Here you find 8 lutetium-doped crystals with their substitution energy and density of states near the Fermi level, each calculated with HSE06 in the unnamed plane-wave code.

\begin{tabular}{lrrrr}
\hline
crystal & crystal structure & defect & substitution energy (eV) & DOS within 0.4 eV of the Fermi level (states/eV per atom) \\
\hline
YB4 & P4/mbm & Lu-doped, cell of 40 atoms & 0.4 & 0.094 \\
YC2 & I4/mmm & Lu-doped, cell of 24 atoms & 0.2 & 0.216 \\
ScB2 & P6/mmm & Lu-doped, cell of 54 atoms & 0.7 & 0.224 \\
MoN & P6\_3/mmc & Lu-doped, cell of 32 atoms & -2.0 & 0.292 \\
MoP & WC type & Lu-doped, cell of 36 atoms & 0.3 & 0.320 \\
Ru & hcp & Lu-doped, cell of 36 atoms & 1.0 & 0.639 \\
ScZr3Co8 & R3m & Lu-doped, cell of 48 atoms & 0.5 & 0.779 \\
Pt & fcc & Lu-doped, cell of 36 atoms & -4.6 & 1.063 \\
\hline
\end{tabular}

Of all entries, Lu-doped Pt shows the highest density of states near the Fermi level (1.063 states/eV per atom) and Lu-doped YB4 the lowest (0.094 states/eV per atom). The density of states near the Fermi level goes up and down with no clear dependence on the substitution energy. The defects here are neutral, and the pure elements serve as the reference for the exchanged atoms.